Crystals that contain titanium compared by band gap and volume per atom

This section collects band gap and volume per atom for 9 crystals that contain titanium. The values are results of PBEsol+U calculations carried out with SIESTA 5.4.2. The mean atomic mass listed in the table is not a calculated result. It follows directly from the chemical formula.

```
crystal     structure  band gap (eV)  volume per atom (Å³)  mean atomic mass (u)
Ba2ZrTiO6        Pmm2           2.31                13.830                  51.0
PbTiO3            R3m           1.96                12.316                  60.6
TiTl2F6         P-3m1           4.00                15.887                  63.4
TiAl2PbO6       I-42m           0.96                10.141                  40.5
SrTiAl2O6       I-42m           1.63                 9.936                  28.5
ZrTiPb2O6         R3m           2.66                13.316                  64.9
Li2TiMoO6         R-3           1.74                10.087                  25.4
CaHfTiPbO6      P-42c           2.88                12.556                  57.0
Ba3Ti2SnO9       Cmmm           2.50                13.272                  51.4
```

The largest band gap in the table belongs to TiTl2F6, at 4.00 eV, and the smallest to TiAl2PbO6, at 0.96 eV. When the crystals are compared pairwise, the one with the larger volume per atom mostly has the larger band gap too. Not every pair follows the rule. For Ba2ZrTiO6 the volume per atom is 13.830 Å³ and for CaHfTiPbO6 it is 12.556 Å³, yet the band gap of Ba2ZrTiO6 (2.31 eV) is smaller than that of CaHfTiPbO6 (2.88 eV).